Computed density and band gap for crystals of space group Pm that contain oxygen

We report here the density and band gap of 6 crystals of space group Pm that contain oxygen, as calculated at the RPBE level in SIESTA 5.4.2.

```
crystal    density (g/cm³)  band gap (eV)
MgZnCd2O4             5.31            0.7
TiWO5                 5.44            1.1
Ta2NbVO10             5.62            1.5
HfMoO5                5.90            0.7
WSnO5                 6.37            0.8
HfWO5                 7.36            0.7
```

The data show no consistent trend linking the band gap to the density.

As is typical for RPBE, the calculated band gaps tend to fall below the measured values.